The table lists surface energy and mean nearest-neighbour distance for 10 films that contain boron. I calculated all values with PET-OMAD-S in UPET 0.3.1.

| crystal | crystal structure | film | surface energy (J/m²) | mean nearest-neighbour distance (Å) |
|---|---|---|---|---|
| ZrB12(001) | Fm-3m | 11.1 Å | 3.54 | 1.7440 |
| RuB2(100) | Pmmn | 5.7 Å | 2.76 | 1.8524 |
| BN(11-20) | wurtzite | 3.8 Å | 2.70 | 1.4583 |
| FeNiB2(010) | Pmn2_1 | 10.4 Å | 2.68 | 1.9316 |
| Lu2AlGaB8(010) | Amm2 | 4.6 Å | 2.43 | 1.9413 |
| SrB6(311) | Pm-3m | 5.0 Å | 2.25 | 1.8349 |
| BP(110) | zinc blende | 19.2 Å | 2.24 | 1.9398 |
| HfTaB2(110) | P4/mmm | 9.3 Å | 2.12 | 2.2931 |
| In2BAs3(100) | Imm2 | 5.9 Å | 0.49 | 2.2516 |
| CuBS2(110) | I-42d | 7.1 Å | 0.42 | 1.9606 |

Of all entries, HfTaB2(110) has the largest mean nearest-neighbour distance (2.2931 Å) and BN(11-20) the smallest (1.4583 Å). The surface energy and the mean nearest-neighbour distance tend to move in opposite directions here. One exception: FeNiB2(010) has a higher surface energy than SrB6(311), 2.68 J/m² against 2.25 J/m², but its mean nearest-neighbour distance is larger, 1.9316 Å against 1.8349 Å. I see one more departure in HfTaB2(110) and CuBS2(110). Although HfTaB2(110) has the higher surface energy at 2.12 J/m² (CuBS2(110): 0.42 J/m²), the mean nearest-neighbour distance of HfTaB2(110) is larger, at 2.2931 Å compared with 1.9606 Å for CuBS2(110). Compare BN(11-20) and FeNiB2(010): surface energy 2.70 J/m² and 2.68 J/m², nearly equal. Mean nearest-neighbour distance 1.4583 Å and 1.9316 Å, clearly apart.